Calculated mean nearest-neighbour distance and density of crystals that contain silver

The values in this table are calculated mean nearest-neighbour distance and density for 10 crystals that contain silver, obtained with MACE-MPA-0 as implemented in MACE. The mean atomic mass is not a calculated result but follows from the formula.

| crystal | structure | mean nearest-neighbour distance (Å) | mean atomic mass (u) | density (g/cm³) |
|---|---|---|---|---|
| Ca2AgOsO6 | Fm-3m | 2.1389 | 47 | 5.57 |
| MgCoAgSb | Pmn2_1 | 2.7096 | 78 | 7.41 |
| LiAlAg2 | Heusler | 2.7436 | 62 | 6.52 |
| LuAgSi | P-62m | 2.7438 | 104 | 8.98 |
| Cs2InAgCl6 | Fm-3m | 2.8347 | 70 | 3.80 |
| GaAgTeSe | P4/mmm | 2.8429 | 96 | 6.78 |
| Ag4Bi | Ccce | 2.8641 | 128 | 9.60 |
| AlAg6As | Pmm2 | 2.8751 | 94 | 8.77 |
| Cs2YAgCl6 | Fm-3m | 2.9051 | 68 | 3.48 |
| AgAuBi8 | C222 | 3.0206 | 198 | 10.77 |

AgAuBi8 has the highest density, 10.77 g/cm³, while Cs2YAgCl6 has the lowest, 3.48 g/cm³. The mean atomic mass and the density tend to rise together: a higher mean atomic mass usually goes with a higher density. Compare Cs2InAgCl6 and LiAlAg2: the mean atomic mass is 70 u for Cs2InAgCl6 and 62 u for LiAlAg2, while the density is 3.80 g/cm³ and 6.52 g/cm³. So the crystal with the higher mean atomic mass here has the lower density. Cs2InAgCl6 has the heavier atoms yet is the less dense of the two. Its atoms take up more room, with a volume per atom of 30.61 Å³ against 15.90 Å³ for LiAlAg2. Since density is mean atomic mass divided by volume per atom, this larger volume accounts for the lower density. Cs2YAgCl6 compared with Ca2AgOsO6 gives a second exception. Its mean atomic mass is higher (68 u against 47 u), and its density is nevertheless lower (3.48 g/cm³ against 5.57 g/cm³). Cs2YAgCl6 is less dense than Ca2AgOsO6 even with heavier atoms. Density equals mean atomic mass over volume per atom, and the atoms of Cs2YAgCl6 occupy more space (32.22 Å³ against 14.15 Å³). That volume difference is the cause.